### Crystals of three elements and their calculated density and mean nearest-neighbour distance

For this numerical experiment the density and mean nearest-neighbour distance of 14 crystals of three elements were calculated with SevenNet-l3i5+D3(BJ), using SevenNet, and the results are collected in the following table. The column giving the mean atomic mass is determined by the formula of each crystal rather than by the calculations.

```
crystal          density (g/cm³)  mean atomic mass (u)  mean nearest-neighbour distance (Å)
H6C8S (P2_1)               1.423                     9                                 1.21
CdH6C2 (P2_1/c)            2.433                    16                                 1.21
CSO (R3m)                  1.581                    20                                 1.30
ZrSi3O8 (Cmmm)             4.583                    25                                 1.82
GaAl3N4 (P-43m)            4.021                    26                                 1.90
Mg5TeS4 (I-4m2)            2.595                    38                                 2.48
SrZn3O4 (R-3m)             6.342                    43                                 2.22
RbKO (P4/nmm)              3.205                    47                                 2.57
SiPbS4 (P-4m2)             4.409                    61                                 2.35
SrCd3O4 (R-3m)             7.183                    61                                 2.40
LaClO (P4/nmm)             5.475                    63                                 2.62
In5AsP4 (R3m)              4.905                    77                                 2.56
In2SeS (P-6m2)             5.034                    85                                 2.59
In4Se3S (R3m)              5.226                    91                                 2.63
```

As a rule, though not without exceptions, the crystals with a higher mean atomic mass are also those with a larger mean nearest-neighbour distance. An exception to the trend appears when SiPbS4 is compared with Mg5TeS4. The mean atomic mass of SiPbS4, 61 u, is higher than that of Mg5TeS4, 38 u, and still its mean nearest-neighbour distance is smaller, 2.35 Å against 2.48 Å.